The table below gives the volume per atom, minimum optical phonon frequency, band gap and maximum zone-centre phonon frequency without LO shift of 10 crystals of three elements. All values come from r2SCAN calculations carried out in the unnamed plane-wave code.

```
crystal            volume per atom (Å³)  min. optical phonon at Γ (cm⁻¹)  band gap (eV)  max. phonon at Γ, no LO shift (cm⁻¹)
AlGa3Sb4 (P3m1)                  28.986                             38.4            0.5                                 324.2
YGa5Co (P4/mmm)                  16.933                             87.7            0.0                                 258.1
BaSb2O6 (P-31m)                  15.832                             91.8            3.8                                 660.6
Zr2SiGe (Pmmm)                   18.853                             92.3            0.0                                 322.6
ThFe2Si2 (I4/mmm)                15.555                            129.9            0.0                                 422.2
MgGeN2 (R3m)                     11.924                            161.9            0.7                                 841.2
Fe2PtSi (F-43m)                  12.696                            187.1            0.0                                 264.5
VWC2 (Pmm2)                       9.843                            205.6            0.0                                 648.6
Si4SnC5 (I-4)                    11.279                            232.9            2.0                                 828.4
Al3BN4 (Cmc2_1)                   9.166                            239.5            4.4                                 877.3
```

A larger band gap tends to go with a higher maximum zone-centre phonon frequency without LO shift in this table. AlGa3Sb4 and VWC2 depart from the trend. With a band gap of 0.5 eV, AlGa3Sb4 exceeds VWC2 (0.0 eV), yet the maximum zone-centre phonon frequency without LO shift of AlGa3Sb4, 324.2 cm⁻¹, is lower than that of VWC2, 648.6 cm⁻¹.